Computed net spin moment per atom and volume per atom of selected crystals of space group I4_1/amd that contain oxygen

Using the unnamed code with PBE, the net spin moment per atom and volume per atom of 13 crystals of space group I4_1/amd that contain oxygen were calculated, and they are listed in the following table. The mean atomic mass was not calculated with the method above. It follows from the chemical formula.

| crystal | net moment per atom (μB) | volume per atom (Å³) | mean atomic mass (u) |
|---|---|---|---|
| VO2 | 0.3 | 10.983 | 27.6 |
| Cr2AlO4 | 0.0 | 10.214 | 27.9 |
| Mn2AlO4 | 0.0 | 10.609 | 28.7 |
| AlNi2O4 | 0.0 | 9.743 | 29.8 |
| CaMnO2 | 0.0 | 12.432 | 31.8 |
| GdVO4 | 1.2 | 14.061 | 45.4 |
| ErVO4 | 0.5 | 13.478 | 47.0 |
| NaNdO2 | 0.8 | 15.485 | 49.8 |
| NaGdO2 | 1.8 | 14.536 | 53.1 |
| NdCuO2 | 0.7 | 14.865 | 59.9 |
| NdAgO2 | 0.7 | 15.977 | 71.0 |
| DyAgO2 | 1.3 | 14.821 | 75.6 |
| CsNdO2 | 0.8 | 21.315 | 77.3 |

As a tendency, the net spin moment per atom increases with the mean atomic mass, so crystals with a higher mean atomic mass mostly show a larger net spin moment per atom. NdCuO2 and GdVO4 break the pattern. The mean atomic mass is 59.9 u for NdCuO2 and 45.4 u for GdVO4, yet the net spin moment per atom of NdCuO2, 0.7 μB, is smaller than the 1.2 μB of GdVO4. Another exception is found for CsNdO2. With 77.3 u, its mean atomic mass is higher than the 53.1 u of NaGdO2, but its net spin moment per atom (0.8 μB) is smaller than that of NaGdO2 (1.8 μB). Taking the 3 crystals that contain aluminium separately, their mean net spin moment per atom is 0.0 μB, compared with 0.8 μB for the remaining crystals.

PBE usually gives volumes slightly larger than measured, and so densities slightly too low.